Listed below are effective electron mass, minimum direct gap, density and mean nearest-neighbour distance of 6 crystals of space group P6_3mc that contain oxygen. All values were calculated with r2SCAN+rVV10 using the unnamed plane-wave code.

| crystal | electron mass (mₑ) | minimum direct gap (eV) | density (g/cm³) | mean nearest-neighbour distance (Å) |
|---|---|---|---|---|
| PbO | 0.534 | 2.2 | 8.857 | 2.244 |
| SrNiO3 | 1.424 | 1.9 | 5.495 | 2.020 |
| HfSiO4 | 0.644 | 5.2 | 3.273 | 1.669 |
| SnSiO4 | 0.508 | 3.7 | 2.635 | 1.655 |
| TiSiO4 | 2.915 | 4.6 | 1.900 | 1.646 |
| SiGeO4 | 0.508 | 5.1 | 2.444 | 1.620 |

At the ends of the mean nearest-neighbour distance range stand SiGeO4, with 1.620 Å, and PbO, with 2.244 Å. Broadly, mean nearest-neighbour distance rises with density. An exception is SiGeO4. Its density, 2.444 g/cm³, is higher than that of TiSiO4, 1.900 g/cm³, but its mean nearest-neighbour distance, 1.620 Å, is smaller than the 1.646 Å of TiSiO4.